Computed formation energy and volume per atom for crystals of space group Cmm2

The table lists the formation energy and volume per atom of 7 crystals of space group Cmm2. All values come from calculations with PBEsol in VASP.

```
crystal      formation energy (eV/atom)  volume per atom (Å³)
TaVRu2O8                        -1.9757                10.430
Ti2VWO8                         -2.6865                10.482
HfTiNb2O8                       -2.9867                11.575
Zr2Ta5NbSi4                     -0.6492                16.487
Ti2VWS8                         -0.9382                18.137
NaYAu5Ir5                        0.0408                18.338
Ti2VWSe8                        -0.6657                21.105
```

No crystal here exceeds Ti2VWSe8 in volume per atom (21.105 Å³), and none falls below TaVRu2O8 (10.430 Å³). In most pairs of crystals, the one with the larger volume per atom also has the higher formation energy. Compared with TaVRu2O8, HfTiNb2O8 has a larger volume per atom (11.575 Å³ against 10.430 Å³) and still a formation energy that is lower (-2.9867 eV/atom against -1.9757 eV/atom). Averaged over the 3 crystals that contain oxygen, the volume per atom is 10.829 Å³. The remaining crystals average 18.517 Å³.